Calculations with PBE+D3(BJ) in VASP give the net spin moment per atom and density of the 8 crystals of space group P-3m1 shown in the table.

| crystal | net moment per atom (μB) | density (g/cm³) |
|---|---|---|
| V3Se2S4 | 0.15 | 4.777 |
| Na2VF6 | 0.11 | 3.175 |
| MnO2 | 1.00 | 4.409 |
| ZrVSe2S2 | 0.18 | 5.040 |
| Li2VF6 | 0.11 | 2.202 |
| TiVS4 | 0.11 | 3.709 |
| VSeS | 0.28 | 5.001 |
| LiTi3O6 | 0.10 | 3.835 |

Of the crystals listed, ZrVSe2S2 has the highest density (5.040 g/cm³) and Li2VF6 the lowest density (2.202 g/cm³). Density and net spin moment per atom tend to rise together, a higher density mostly going with a larger net spin moment per atom.

The tendency does not hold for ZrVSe2S2 and MnO2: the density of ZrVSe2S2 is higher (5.040 g/cm³ against 4.409 g/cm³), while its net spin moment per atom is smaller (0.18 μB against 1.00 μB). The tendency likewise fails for LiTi3O6 and Na2VF6, since LiTi3O6 combines the higher density, 3.835 g/cm³ against 3.175 g/cm³, with a smaller net spin moment per atom, 0.10 μB against 0.11 μB. The density averages 4.939 g/cm³ among the 3 crystals that contain selenium and 3.466 g/cm³ among the rest.